### Results for crystals of space group P3m1: effective hole mass and mean nearest-neighbour distance

We ran PBE calculations in VASP for 13 crystals of space group P3m1, and the table gives their effective hole mass and mean nearest-neighbour distance.

| crystal | hole mass (mₑ) | mean nearest-neighbour distance (Å) |
|---|---|---|
| Cd5PbTe5Se | 0.320 | 2.85 |
| Ge8Sn4Te8Se3S | 0.147 | 2.83 |
| Cd3SeS2 | 0.315 | 2.59 |
| Mg3CdSe2S2 | 0.570 | 2.52 |
| Mg2Zn3CdSe5S | 0.442 | 2.52 |
| MgZn5Se3S3 | 0.379 | 2.41 |
| AlGa5P6 | 0.267 | 2.38 |
| LiYSO | 0.862 | 2.19 |
| AlBP2 | 0.410 | 2.09 |
| MgZn5O6 | 0.591 | 2.00 |
| YAl2Ga3N6 | 0.716 | 1.96 |
| ScAl3N4 | 1.379 | 1.93 |
| Si3SnO8 | 2.176 | 1.64 |

The largest mean nearest-neighbour distance in the table belongs to Cd5PbTe5Se, at 2.85 Å. At the other end is Si3SnO8, with 1.64 Å. There is a tendency for the effective hole mass to be smaller in crystals whose mean nearest-neighbour distance is larger. Mg3CdSe2S2 and AlGa5P6 go against this. The mean nearest-neighbour distance is 2.52 Å for Mg3CdSe2S2 and 2.38 Å for AlGa5P6, while the effective hole mass is 0.570 mₑ for Mg3CdSe2S2 and 0.267 mₑ for AlGa5P6, so Mg3CdSe2S2 has the larger effective hole mass despite its larger mean nearest-neighbour distance.